Band gaps of crystals of three elements

For this exercise I calculated the band gaps of 8 crystals of three elements with LDA (VWN), running FLEUR MaX-R8.1, and collected the results in the table below. Before these calculations, I relaxed the crystal structures with a different method, PBEsol. I did not calculate the mean atomic mass. It comes directly from the chemical formula.

| crystal | band gap (eV) | mean atomic mass (u) |
|---|---|---|
| Mn2GeB (Pmn2_1) | 0.0 | 48 |
| HfTaC2 (R-3m) | 0.0 | 96 |
| YPtBi (half-Heusler) | 0.0 | 164 |
| Si9Ge2Sn (Cm) | 0.3 | 43 |
| Sc2GaN3 (P-3m1) | 0.7 | 34 |
| CsPbCl3 (cubic perovskite) | 1.8 | 89 |
| MgZnO2 (P-4m2) | 1.9 | 30 |
| SrCa3F8 (Pm-3m) | 6.8 | 30 |

A higher mean atomic mass tends to come with a smaller band gap here, although the pattern is not strict. There are exceptions, such as CsPbCl3 and Si9Ge2Sn: CsPbCl3 has the higher mean atomic mass (89 u against 43 u), yet its band gap is larger (1.8 eV against 0.3 eV).